## Crystals of three elements compared by formation energy, minimum direct gap and effective electron mass

We calculated the formation energy, minimum direct gap and effective electron mass for 20 crystals of three elements with PBE in VASP 6.6.1, and the results are listed below. The mean atomic mass in the table is not a result of the calculations. It follows directly from the chemical formula.

```
crystal,structure,formation energy (eV/atom),mean atomic mass (u),minimum direct gap (eV),electron mass (mₑ)
CuSbS2,C2/c,-0.221,62,1.13,0.58
NbAg3S4,P-43m,-0.501,68,1.97,1.38
ScB3N4,P-43m,-0.619,17,3.53,0.51
Zn6PbS7,R3m,-0.708,59,1.17,1.10
AlInS3,C2/m,-0.736,48,0.90,0.14
Na3NbSe4,I-43m,-0.965,60,1.28,0.92
ZrHfS4,Pmmn,-1.315,66,0.83,0.53
Ga3In5O12,P1,-1.606,49,1.20,0.14
MgZn6O7,Cm,-1.606,38,0.92,0.17
K2IBr,P4/mmm,-1.630,71,3.35,0.33
MgIn2O4,spinel,-1.886,45,1.83,0.25
TaSbO5,P2/m,-2.008,55,1.18,0.35
SiGeO4,P-3m1,-2.114,27,3.66,0.47
CuBF4,Cmcm,-2.190,25,2.12,0.77
SnPb3F10,Pmmm,-2.301,66,2.73,1.35
Ca2SnO4,Pbam,-2.494,38,2.72,0.37
Hf2GeO6,C222,-2.753,58,4.49,0.64
HfSiO4,Ima2,-3.024,45,4.49,0.80
Sr3Zr2O7,I4/mmm,-3.192,46,3.41,0.54
Sr3Hf2O7,I4/mmm,-3.276,61,3.89,0.51
```

The minimum direct gap and the formation energy tend to move in opposite directions: where the minimum direct gap is larger, the formation energy is mostly lower. Here is one case that does not fit: the minimum direct gap is 3.53 eV for ScB3N4 and 1.18 eV for TaSbO5, while the formation energy is −0.619 eV/atom for ScB3N4 and −2.008 eV/atom for TaSbO5, so ScB3N4 has the higher formation energy of the two. NbAg3S4 and MgZn6O7 are another exception: NbAg3S4 has the larger minimum direct gap (1.97 eV against 0.92 eV), yet its formation energy is higher than that of MgZn6O7 (−0.501 eV/atom against −1.606 eV/atom). The 5 crystals that contain sulfur have a mean minimum direct gap of 1.20 eV. For the others, the mean is 2.72 eV. For Zn6PbS7, the minimum direct gap is 1.17 eV and the formation energy is −0.708 eV/atom. For TaSbO5, the minimum direct gap is close at 1.18 eV, but the formation energy is clearly different at −2.008 eV/atom.